# Crystals of space group I4/mcm and their minimum optical phonon frequency and mean nearest-neighbour distance

MACE-MPA-0 calculations performed in MACE 0.3.16 provide the minimum optical phonon frequency and mean nearest-neighbour distance of the 14 crystals of space group I4/mcm collected here.

```
crystal     min. optical phonon at Γ (cm⁻¹)  mean nearest-neighbour distance (Å)
In2Ni                                 82.09                               2.7364
In2Cu                                 60.80                               2.8067
Th2InH4                               41.12                               2.2607
Th2GaH4                              -40.31                               2.2497
SrAl2Cu2O6                           -41.99                               1.8375
SrZrO3                               -92.07                               2.2214
CaTiO3                              -115.90                               2.0609
SrTiO3                              -125.79                               2.1163
LaScO3                              -163.60                               2.1592
GaBiO3                              -177.51                               2.0851
YAlO3                               -179.69                               1.9817
LuGaO3                              -244.62                               2.0128
AlInO3                              -274.30                               1.9527
SrCu2P2O6                           -635.97                               1.7428
```

Mean nearest-neighbour distance and minimum optical phonon frequency are positively correlated in this set: crystals whose mean nearest-neighbour distance is larger mostly have a higher minimum optical phonon frequency. This does not apply to every pair. GaBiO3 has a larger mean nearest-neighbour distance than SrAl2Cu2O6 (2.0851 Å and 1.8375 Å) and nevertheless a lower minimum optical phonon frequency (-177.51 cm⁻¹ and -41.99 cm⁻¹). A negative entry in the phonon frequency table denotes an imaginary frequency, and it follows that the structure is not stable in this form.